### Table of defect formation energy, gap between filled and empty levels, outward shift of the neighbours and maximum shift of a host atom for point defects in crystals that contain lutetium

This table gives the defect formation energy, gap between filled and empty levels, outward shift of the neighbours and maximum shift of a host atom of 8 point defects in crystals that contain lutetium. The values come from PBE calculations run in the unnamed plane-wave code.

```
crystal	crystal structure	defect	defect formation energy (eV)	gap between filled and empty levels (eV)	mean outward shift of neighbours (Å)	max. shift of a host atom (Å)
La2Lu2Y2O9	P3m1	Lu-on-Y antisite (site 1 of 2), cell of 45 atoms	0.289	3.501	-0.05	0.13
NaLuSeS	I4_1md	S-on-Se antisite, cell of 32 atoms	-0.361	2.011	-0.05	0.06
Lu4NbAlO10	Cc	O vacancy (site 5 of 10), cell of 31 atoms	5.851	1.286	0.09	0.93
LuScSi2O7	C2	Si vacancy, cell of 32 atoms	14.961	0.126	0.26	0.75
LuVO4	I4_1/amd	V vacancy, cell of 35 atoms	16.375	0.000	0.09	0.14
LuScTa2O8	C2	Ta vacancy (site 1 of 2), cell of 23 atoms	16.363	0.000	0.27	0.41
LuGaIn2O6	R3	Ga vacancy, cell of 39 atoms	9.257	0.000	0.26	0.30
LuYSe2F2	R-3m	F vacancy, cell of 23 atoms	5.366	0.000	-0.26	0.64
```

In most cases, the crystal with the higher defect formation energy also has the larger outward shift of the neighbours. Some pairs break this pattern. The V vacancy in LuVO4 and the Si vacancy in LuScSi2O7 form an exception. The defect formation energy of the V vacancy in LuVO4 is 16.375 eV, against 14.961 eV for the Si vacancy in LuScSi2O7. The outward shift of the neighbours of the V vacancy in LuVO4 is 0.09 Å, which is smaller than the 0.26 Å of the Si vacancy in LuScSi2O7. Among these crystals, the defect formation energy is highest for the V vacancy in LuVO4 (16.375 eV). It is lowest for the S-on-Se antisite in NaLuSeS (−0.361 eV).

All defects are neutral. Their energies refer to atoms exchanged with the pure elements.